Each row is one of 9 point defects in crystals that contain zirconium. The columns give the defect formation energy, maximum atomic spin moment and gap between filled and empty levels. These were calculated in VASP with r2SCAN.

```
crystal      crystal structure                                      defect  defect formation energy (eV)  max. spin moment of an atom (μB)  gap between filled and empty levels (eV)
ZrMnO3                     R3c           He interstitial, cell of 41 atoms                           1.1                              4.47                                      2.76
BaNaZrNbO6               F-43m            O interstitial, cell of 31 atoms                           2.7                              1.22                                      1.25
ZrO2                  P4_2/nmc                Zr vacancy, cell of 23 atoms                          16.8                              0.68                                      1.05
ZrHf3O8                  P-42m  Hf vacancy (site 1 of 2), cell of 23 atoms                          17.1                              0.68                                      1.01
ZrHfO4                   P-4m2                Zr vacancy, cell of 47 atoms                          16.9                              0.67                                      0.96
Zr2HfTiO8                  I-4                Ti vacancy, cell of 47 atoms                          15.5                              0.68                                      0.85
Sr2ZrTiO6                 I4/m                Zr vacancy, cell of 39 atoms                          16.6                              0.59                                      0.00
ZrHf2TiO8                P-42m                Hf vacancy, cell of 23 atoms                          17.8                              0.54                                      0.00
Ba4Zr3SnO12             P4/mmm  Zr vacancy (site 1 of 2), cell of 39 atoms                          17.8                              0.48                                      0.00
```

The maximum atomic spin moment ranges from 0.48 μB for the Zr vacancy in Ba4Zr3SnO12 to 4.47 μB for the He interstitial in ZrMnO3. Crystals with a larger gap between filled and empty levels mostly have a larger maximum atomic spin moment. The Zr vacancy in ZrHfO4 is an exception. Its gap between filled and empty levels is larger than that of the Ti vacancy in Zr2HfTiO8 (0.96 eV against 0.85 eV). But its maximum atomic spin moment is smaller: 0.67 μB against 0.68 μB.